# Computed minimum optical phonon frequency and formation energy for crystals of space group R3m

Calculated with PBEsol in VASP 6.6.1, the minimum optical phonon frequency and formation energy of 9 crystals of space group R3m are collected in the table below.

| crystal | min. optical phonon at Γ (cm⁻¹) | formation energy (eV/atom) |
|---|---|---|
| In2O3 | 90.59 | −1.582 |
| In2BiSb | 25.65 | −0.007 |
| LiAlS2 | 82.09 | −1.142 |
| TiVMoC2 | 155.99 | −0.544 |
| Al3In2P5 | 44.64 | −0.402 |
| Hf2NiPtSn2 | 90.42 | −0.838 |
| CdSnP2 | 48.43 | −0.011 |
| MnCdTe2 | 30.90 | −0.130 |
| AlGa4Sb2As3 | 35.27 | −0.203 |

Among these crystals, In2BiSb has the highest formation energy, at −0.007 eV/atom, while In2O3 has the lowest, at −1.582 eV/atom. Where the formation energy is higher, the minimum optical phonon frequency is usually lower. Compare TiVMoC2 and LiAlS2. Although the formation energy of TiVMoC2 is higher (−0.544 eV/atom against −1.142 eV/atom), its minimum optical phonon frequency (155.99 cm⁻¹) is higher than the 82.09 cm⁻¹ of LiAlS2.